### A table of crystals that contain copper and their minimum direct gaps

For a first look at crystals that contain copper, the table shows the minimum direct gaps of 9 of them, as calculated with RPBE in SIESTA. Before these calculations, the crystal structures had been relaxed with a different method, r2SCAN. Unlike the other columns, the mean atomic mass is not calculated from the crystal structure but from the formula alone.

| crystal | structure | mean atomic mass (u) | minimum direct gap (eV) |
|---|---|---|---|
| CuSbTeSe | R3m | 98 | 0.215 |
| RbCuO | I4/mmm | 55 | 1.246 |
| Cu2HgSiTe4 | I-42m | 108 | 0.249 |
| ZnCu2SiTe4 | I-42m | 91 | 0.418 |
| ScCuTe2 | P3m1 | 91 | 0.758 |
| CdCu2SiTe4 | I-42m | 97 | 0.554 |
| KCuO | I4/mmm | 40 | 1.436 |
| CsCuO | I4/mmm | 71 | 1.239 |
| NaCuO | I4/mmm | 34 | 1.507 |

Crystals with a higher mean atomic mass mostly have a smaller minimum direct gap. Here is one case that does not fit: the mean atomic mass is 108 u for Cu2HgSiTe4 and 98 u for CuSbTeSe, while the minimum direct gap is 0.249 eV for Cu2HgSiTe4 and 0.215 eV for CuSbTeSe, so Cu2HgSiTe4 has the larger minimum direct gap of the two. Look at the series NaCuO 1.507 eV, KCuO 1.436 eV, RbCuO 1.246 eV, CsCuO 1.239 eV. Only one element is swapped, each time for the next one down its group, and the minimum direct gap goes down every time. Of all the crystals in the table, NaCuO has the largest minimum direct gap, 1.507 eV, and CuSbTeSe has the smallest, 0.215 eV. The crystals that contain tellurium, 5 in all, have a mean minimum direct gap of 0.439 eV, while the other crystals have a mean of 1.357 eV.